I ran LDA calculations in Quantum ESPRESSO 7.5 for 10 crystals of space group P4/mmm that contain oxygen, and the table gives the resulting formation energies. The mean atomic mass requires no calculation beyond the formula itself.

| crystal | mean atomic mass (u) | formation energy (eV/atom) |
|---|---|---|
| BaSrTa2O6 | 68.28 | -3.28 |
| Ru2SnPbO6 | 62.40 | -1.18 |
| W3MoO12 | 52.47 | -2.37 |
| Re2MoO9 | 51.03 | -2.10 |
| SrFe2PbO6 | 50.25 | -1.93 |
| Sr2ZrSnO6 | 48.12 | -3.10 |
| LiInO | 45.92 | -1.34 |
| La2MnAlO6 | 45.57 | -3.32 |
| Sr2ZrNbO6 | 45.54 | -3.42 |
| ZrGe2SnO6 | 45.12 | -1.82 |

Of the crystals listed, Ru2SnPbO6 has the highest formation energy, at -1.18 eV/atom, while Sr2ZrNbO6 has the lowest, at -3.42 eV/atom. In this set of crystals, the formation energy and the mean atomic mass do not appear to be related in any clear way.

BaSrTa2O6 and La2MnAlO6 have nearly the same formation energy (-3.28 eV/atom and -3.32 eV/atom), but clearly different mean atomic masses (68.28 u and 45.57 u). A mean formation energy of -2.93 eV/atom is found for the 4 crystals that contain strontium, compared with -2.02 eV/atom for the remainder.